A table of density of states near the Fermi level and Fermi velocity for elemental crystals

We calculated the density of states near the Fermi level and Fermi velocity of 10 elemental crystals with r2SCAN in GPAW, and the results are listed below. The structures used here come from an earlier relaxation with LDA.

| crystal | DOS within 0.2 eV of the Fermi level (states/eV per atom) | mean Fermi velocity (×10⁵ m/s) |
|---|---|---|
| Sn (I4/mmm) | 0.50 | 16.5 |
| Ni (I4/mmm) | 1.03 | 4.2 |
| Fe (hcp) | 1.09 | 4.0 |
| Co (I4/mmm) | 0.95 | 4.6 |
| Ta (P6/mmm) | 0.96 | 4.8 |
| Mn (bcc) | 1.72 | 3.9 |
| Ru (fcc) | 0.99 | 7.5 |
| Mo (fcc) | 1.11 | 5.9 |
| Co (fcc) | 0.73 | 5.1 |
| Mo (bcc) | 0.56 | 8.6 |

A higher Fermi velocity mostly goes with a lower density of states near the Fermi level in this table, although the trend is not strict. Not every crystal fits, though. Mo (fcc) has a higher Fermi velocity than Co (I4/mmm) (5.9 ×10⁵ m/s against 4.6 ×10⁵ m/s), yet a higher density of states near the Fermi level (1.11 states/eV per atom against 0.95 states/eV per atom).